Values: minimum direct gaps of 9 crystals that contain arsenic, obtained from PBE+D3(BJ) calculations run in GPAW 26.7.0. Before these calculations, the structures were relaxed using PBEsol. The mean atomic mass is not a calculated result but follows from the formula.

| crystal | structure | mean atomic mass (u) | minimum direct gap (eV) |
|---|---|---|---|
| In5As2P3 | Cm | 82 | 0.232 |
| GaIn3As2P2 | Amm2 | 78 | 0.167 |
| Ga8SbAs6P | Pmm2 | 73 | 0.430 |
| Al2Ga4As5P | P3m1 | 62 | 0.843 |
| Cs4MgAs2Cl12 | R-3m | 60 | 3.179 |
| Al2Ga2AsP3 | Pm | 45 | 1.403 |
| InAsO4 | P3_121 | 42 | 2.591 |
| GaAsO4 | P3_121 | 35 | 3.373 |
| AlAsO4 | P3_221 | 28 | 4.075 |

The minimum direct gap mostly falls as the mean atomic mass rises: a higher mean atomic mass tends to come with a smaller minimum direct gap. Compare In5As2P3 and GaIn3As2P2: the mean atomic mass is 82 u against 78 u, so higher for In5As2P3, but the minimum direct gap of In5As2P3, 0.232 eV, is larger than the 0.167 eV of GaIn3As2P2. For the 5 crystals that contain phosphorus, the minimum direct gap averages 0.615 eV. For the others it averages 3.304 eV.